Here we report the heat capacity at 300 K, linear thermal expansion coefficient at 300 K and longitudinal speed of sound for 12 crystals that contain antimony, all calculated with PET-OMAD-S using UPET.

```
crystal                isobaric heat capacity at 300 K (J/(K·mol of atoms))  linear thermal expansion at 300 K (×10⁻⁶/K)  longitudinal speed of sound (km/s)
Sc4SbP3 (Pm-3m)                                                        23.0                                           10                                6.26
Sc2SbP (P4/mmm)                                                        23.5                                           11                                5.58
Al2InSbP2 (P3m1)                                                       22.3                                            4                                5.00
GaBSb2 (P-4m2)                                                         22.0                                            5                                4.50
CaMg2Sb2 (P-3m1)                                                       24.1                                           16                                4.35
In4SbP3 (I-42m)                                                        23.2                                            7                                4.29
AlGa3Sb4 (R3m)                                                         23.7                                            7                                4.01
PdSb (NiAs type)                                                       24.8                                           12                                4.00
LuPtSb (half-Heusler)                                                  24.7                                           11                                3.71
Li9Bi2Sb (Immm)                                                        23.5                                           38                                3.48
AuSb2 (Pa-3)                                                           24.7                                           10                                3.40
NaSbTe2 (R-3m)                                                         25.6                                           28                                3.12
```

- Sc4SbP3 has the highest longitudinal speed of sound in the table, at 6.26 km/s, and NaSbTe2 has the lowest, at 3.12 km/s.
- In most cases, a crystal whose heat capacity at 300 K is higher has a lower longitudinal speed of sound.
- The tendency does not hold for CaMg2Sb2 and Li9Bi2Sb. Although CaMg2Sb2 has a higher heat capacity at 300 K (24.1 J/(K·mol of atoms), against 23.5 J/(K·mol of atoms) for Li9Bi2Sb), its longitudinal speed of sound of 4.35 km/s is higher than the 3.48 km/s of Li9Bi2Sb.
- The 4 crystals that contain phosphorus have a mean longitudinal speed of sound of 5.28 km/s. The others average 3.82 km/s.